The table lists the volume per atom, density and formation energy of 8 crystals that contain phosphorus, as calculated with rSCAN in GPAW.

| crystal | structure | volume per atom (Å³) | density (g/cm³) | formation energy (eV/atom) |
|---|---|---|---|---|
| In3SbP2 | I-4m2 | 28.53 | 5.12 | −0.2910 |
| In6SbAs2P3 | P3m1 | 28.01 | 5.20 | −0.3215 |
| In4As3P | Amm2 | 27.62 | 5.37 | −0.3844 |
| Ga2AsP | Cm | 21.68 | 4.70 | −0.4847 |
| GaP | wurtzite | 20.54 | 4.07 | −0.5076 |
| AlInP2 | P3m1 | 22.94 | 3.69 | −0.5455 |
| Nb2AsP | Imm2 | 16.68 | 7.26 | −0.9694 |
| NbP | WC type | 15.94 | 6.45 | −1.1298 |

The largest volume per atom in the table is found for In3SbP2 (28.53 Å³), the smallest for NbP (15.94 Å³). The formation energy is mostly higher where the volume per atom is larger. Against this trend, the formation energy of AlInP2 (−0.5455 eV/atom) is lower than that of Ga2AsP (−0.4847 eV/atom), even though the volume per atom of AlInP2 (22.94 Å³) is larger than that of Ga2AsP (21.68 Å³). When the 4 crystals that contain indium are taken separately, their mean volume per atom is 26.78 Å³, against 18.71 Å³ for all others.